Table of formation energy and density for crystals that contain hafnium

This table holds formation energy and density for 13 crystals that contain hafnium, each obtained from SevenNet-0 calculations run in SevenNet 0.13.0.

| crystal | formation energy (eV/atom) | density (g/cm³) |
|---|---|---|
| Hf2Ta3MnSb2 (Pm) | -0.0708 | 13.17 |
| HfVSe4 (Pc) | -0.8539 | 6.79 |
| Zr4HfC2N3 (R-3m) | -1.4439 | 8.07 |
| Hf2TiGeO8 (Cm) | -2.9044 | 6.29 |
| ZrHf2GeO8 (Cm) | -2.9883 | 6.37 |
| Mg3Hf2O7 (Cmc2_1) | -3.0791 | 6.50 |
| Zr2HfSiO8 (C222) | -3.1257 | 5.45 |
| ZrHfTi2O8 (P-1) | -3.2381 | 5.77 |
| Hf2TiO6 (I4/mmm) | -3.2757 | 8.88 |
| Zr2HfTiO8 (I-4) | -3.3267 | 6.57 |
| ZrHf2TiO8 (P-42m) | -3.3770 | 7.85 |
| Zr3HfO8 (P-42m) | -3.3853 | 6.91 |
| SrHfO3 (P4/mbm) | -3.4219 | 7.47 |

The density is highest for Hf2Ta3MnSb2 at 13.17 g/cm³ and lowest for Zr2HfSiO8 at 5.45 g/cm³. Knowing the density of an entry says little about its formation energy in this table.

Averaged over the 10 crystals that contain oxygen, the density is 6.81 g/cm³. The remaining entries average 9.34 g/cm³. A pair close in density is HfVSe4 and Zr3HfO8 (6.79 g/cm³, 6.91 g/cm³). Their formation energies are -0.8539 eV/atom and -3.3853 eV/atom. The calculations leave open whether all of these crystals can be made. A few exist only on paper.